## Calculated outward shift of the neighbours, defect formation energy and density of states near the Fermi level for germanium vacancies in crystals that contain germanium

The table lists the outward shift of the neighbours, defect formation energy and density of states near the Fermi level of 12 germanium vacancies in crystals that contain germanium, calculated with PBE in VASP 6.6.1.

```
crystal     crystal structure                                                     defect  mean outward shift of neighbours (Å)  defect formation energy (eV)  DOS within 0.4 eV of the Fermi level (states/eV per atom)
Si4Ge2SnC3               P3m1                 Ge vacancy (4-fold site), cell of 29 atoms                                -0.412                          0.15                                                       0.16
Si2GeSnC2                P3m1                               Ge vacancy, cell of 23 atoms                                -0.435                          0.35                                                       0.18
Si3Ge4Sn                  R3m                 Ge vacancy (site 3 of 4), cell of 31 atoms                                -0.556                          1.39                                                       0.22
SiGe4Sn3                 P3m1                 Ge vacancy (site 2 of 4), cell of 31 atoms                                -0.254                          1.38                                                       0.23
Si3Ge5Sn2                 R3m                 Ge vacancy (site 5 of 5), cell of 29 atoms                                -0.536                          1.22                                                       0.24
SiGeSn                   P3m1       Ge vacancy (next to 1 Ge and 3 Sn), cell of 23 atoms                                -0.242                          1.47                                                       0.25
GeSn              zinc blende                               Ge vacancy, cell of 31 atoms                                -0.389                          1.68                                                       0.27
SiGeSn2                   R3m                               Ge vacancy, cell of 27 atoms                                -0.507                         -0.07                                                       0.28
WSiGe                    I4mm                               Ge vacancy, cell of 26 atoms                                -0.036                          1.74                                                       0.35
WMo3Si4Ge4               P4mm  Ge vacancy (next to 5 Ge, 4 Mo and 1 W), cell of 23 atoms                                -0.056                          1.56                                                       0.41
Zr3Ag4Ge2               P-62m                               Ge vacancy, cell of 26 atoms                                -0.072                          2.68                                                       0.58
Ti4Si3Ge                 Fmmm                               Ge vacancy, cell of 31 atoms                                -0.055                          1.79                                                       0.73
```

As a tendency, the outward shift of the neighbours was larger for crystals with a higher defect formation energy. The Ge vacancy in Si3Ge4Sn was an exception when compared with the Ge vacancy in Si4Ge2SnC3. Its defect formation energy was higher, 1.39 eV against 0.15 eV, and yet its outward shift of the neighbours was smaller, -0.556 Å against -0.412 Å. A similar defect formation energy did not mean a similar outward shift of the neighbours: the Ge vacancy in Si3Ge4Sn and the Ge vacancy in SiGe4Sn3 had 1.39 eV and 1.38 eV, yet -0.556 Å and -0.254 Å. All defects were treated as neutral. Their energies referred to atoms exchanged with the pure elements.